Below are elastic constant C11, transverse speed of sound, elastic constant C12 and density for 8 crystals of four elements. The values were computed with SevenNet-0+D3(BJ), using SevenNet.

```
crystal      structure  C11 (GPa)  transverse speed of sound (km/s)  C12 (GPa)  density (g/cm³)
AlGaIn2O6        P-6m2     262.93                               3.4        149              6.1
Mg2SiSnO6           R3     333.50                               4.2        144              4.8
Y4Zr3HfO14        R-3m     275.05                               3.8        112              5.9
ZrHfGe2O8        I-4m2     354.45                               3.6         86              6.3
AlGaIn2S6        P-6m2      92.32                               2.1         77              4.1
Ba2TiPbO6        Fm-3m     217.06                               3.2         71              7.2
Al2Ga2SbAs3        R3m      94.67                               2.2         44              4.6
BaLiGaF6         P-31c      75.09                               2.3         33              4.1
```

In most cases, the higher the density, the higher the elastic constant C11. One exception: Ba2TiPbO6, with density 7.2 g/cm³, has an elastic constant C11 of 217.06 GPa, while Mg2SiSnO6, with density 4.8 g/cm³, has 333.50 GPa. So Ba2TiPbO6 has the higher density but its elastic constant C11 is lower. The 5 crystals that contain oxygen have a mean density of 6.1 g/cm³, the others one of 4.3 g/cm³.